The table below has 11 crystals that contain antimony in it. The columns are mean nearest-neighbour distance, density and formation energy. None of it is measured. It all comes from PBE runs in CP2K.

\begin{tabular}{lrrrr}
\hline
crystal & structure & mean nearest-neighbour distance (Å) & density (g/cm³) & formation energy (eV/atom) \\
\hline
Li4YSbO6 & C2 & 2.08 & 4.3 & -2.142 \\
Al6SbN5 & P3m1 & 1.98 & 3.7 & -1.096 \\
Hg3WPb3Sb2O14 & P321 & 2.03 & 7.2 & -0.962 \\
YCd4SbS2O2 & P4/mmm & 2.49 & 5.7 & -0.762 \\
TiSb & NiAs type & 2.82 & 6.3 & -0.461 \\
Ga2In2SbP3 & Cmm2 & 2.51 & 4.7 & -0.246 \\
Zr3Fe4Sb2 & P-62m & 2.51 & 8.0 & -0.236 \\
AlGaInSb2As & Cm & 2.61 & 4.9 & -0.189 \\
Ge2BiSb3S8 & C222 & 2.73 & 4.8 & -0.141 \\
AlGaInSb3 & P3m1 & 2.73 & 4.9 & -0.135 \\
Sb2Se8I & I422 & 2.59 & 4.9 & 0.068 \\
\hline
\end{tabular}

Now compare the formation energy with the mean nearest-neighbour distance. A higher formation energy mostly comes with a larger mean nearest-neighbour distance. But look at Sb2Se8I and TiSb. Sb2Se8I has the higher formation energy, 0.068 eV/atom against -0.461 eV/atom. Yet its mean nearest-neighbour distance is smaller: 2.59 Å against 2.82 Å. The mean nearest-neighbour distance runs from 1.98 Å for Al6SbN5 up to 2.82 Å for TiSb.